Point defects in crystals that contain germanium: density of states near the Fermi level, distance to the site's neighbours and change in volume per atom

Each row holds one of 11 point defects in crystals that contain germanium. The columns give the density of states near the Fermi level, distance to the site's neighbours and change in volume per atom, calculated with optB88-vdW in CP2K.

```
crystal      crystal structure                                             defect  DOS within 0.4 eV of the Fermi level (states/eV per atom)  mean distance to neighbours (Å)  change in volume (%)
BaPtGe                   P2_13                                            12.5% K                                                       0.37                             3.85                -0.276
BaMg2Ge2                I4/mmm                         Sn-doped, cell of 25 atoms                                                       0.40                             2.92                 1.419
Si2GeSn                   P3m1                         Bi-doped, cell of 32 atoms                                                       0.12                             2.78                 1.202
BaAg2Ge2                I4/mmm                                             25% Ga                                                       0.40                             2.71                 0.017
Ni4Pt3SiGe3               P3m1                                           11.1% Sb                                                       0.41                             2.68                 1.583
SiGeSn2                   Pmm2    25% As, +0.5% biaxial strain in the (001) plane                                                       0.32                             2.66                -1.434
GeSn                      P3m1                         Si-doped, cell of 24 atoms                                                       0.15                             2.56                -0.785
Ge                    I4_1/amd  3.12% As, +0.5% biaxial strain in the (001) plane                                                       0.12                             2.55                 0.757
Ge3Sn                   P6_3mc                                           12.5% Al                                                       0.13                             2.51                -1.591
GeSn6C5                   P3m1                                           16.7% Ga                                                       0.11                             2.11                -3.520
Si9GeC2                     Cm                         Al-doped, cell of 24 atoms                                                       0.12                             1.98                 0.409
```

- Ni4Pt3SiGe3 with 11.1% Sb has the highest density of states near the Fermi level, with 0.41 states/eV per atom. GeSn6C5 with 16.7% Ga has the lowest, with 0.11 states/eV per atom.
- The distance to the site's neighbours mostly rises with the density of states near the Fermi level. Crystals with a higher density of states near the Fermi level usually show a larger distance to the site's neighbours.
- Ni4Pt3SiGe3 with 11.1% Sb and BaPtGe with 12.5% K go against this tendency. Ni4Pt3SiGe3 with 11.1% Sb has the higher density of states near the Fermi level of the two (0.41 states/eV per atom against 0.37 states/eV per atom). Yet its distance to the site's neighbours is smaller (2.68 Å against 3.85 Å).
- SiGeSn2 with 25% As is a further exception. Its density of states near the Fermi level is higher than that of Bi-doped Si2GeSn, at 0.32 states/eV per atom against 0.12 states/eV per atom. Its distance to the site's neighbours is nevertheless smaller, at 2.66 Å against 2.78 Å.
- A mean density of states near the Fermi level of 0.39 states/eV per atom holds for the 3 crystals that contain barium. The remaining crystals give a mean of 0.18 states/eV per atom.